Calculated values of defect formation energy and outward shift of the neighbours are tabulated for 15 point defects in crystals that contain tellurium. The method is PBE+D3 and the program CP2K.

```
crystal      crystal structure                                                                                     defect  defect formation energy (eV)  mean outward shift of neighbours (Å)
TeO2                  P4_32_12                                                               Te vacancy, cell of 23 atoms                          6.40                                  0.48
BiSbTe3                      –                                                        Sb vacancy, sheet, cell of 19 atoms                          1.80                                  0.20
InSb3Te6                     –                                          Te vacancy (site 1 of 6), sheet, cell of 19 atoms                          1.23                                  0.12
Sb2Te2S                     P1                                           Te-on-S antisite (site 1 of 3), cell of 30 atoms                          0.13                                  0.08
Sb2TeSe2                   R3m  Sb-on-Se antisite (6-fold site), +3% biaxial strain in the (0001) plane, cell of 35 atoms                          1.27                                  0.02
Sn2TeS3                   P3m1                                           S-on-Sn antisite (next to 6 S), cell of 24 atoms                          2.59                                 −0.02
BiSb3Te6                   R3m                                                 Sb vacancy (site 1 of 3), cell of 29 atoms                          1.85                                 −0.03
Sn2TeSeS2                 P3m1                                                               Te vacancy, cell of 23 atoms                          0.45                                 −0.07
Sb2Te3                    R-3m  Sb-on-Te antisite (6-fold site), +2% biaxial strain in the (0001) plane, cell of 35 atoms                          1.04                                 −0.07
Hg2TeSe                    R3m                                                               Se vacancy, cell of 27 atoms                          1.04                                 −0.07
Cd2TeSe                  P-4m2                                                               Se vacancy, cell of 31 atoms                          2.67                                 −0.10
In2TeC                     R3m                In-on-Te antisite, −1% biaxial strain in the (0001) plane, cell of 28 atoms                          1.28                                 −0.15
Te2Se7                      P1                                                 Te vacancy (site 1 of 2), cell of 35 atoms                          1.27                                 −0.17
Al4TeSe2S                 P3m1                                                 Se vacancy (site 1 of 2), cell of 31 atoms                          3.61                                 −0.19
InSb3Te3Se3                 P1                                       Te vacancy (next to 2 In and 1 Sb), cell of 29 atoms                          1.05                                 −0.29
```

At 6.40 eV, the defect formation energy of the Te vacancy in TeO2 is the highest in the table. That of the Te-on-S antisite in Sb2Te2S, 0.13 eV, is the lowest. No consistent trend connects the defect formation energy with the outward shift of the neighbours in the table. Defect energies here are for neutral defects, with atoms exchanged with the pure elements.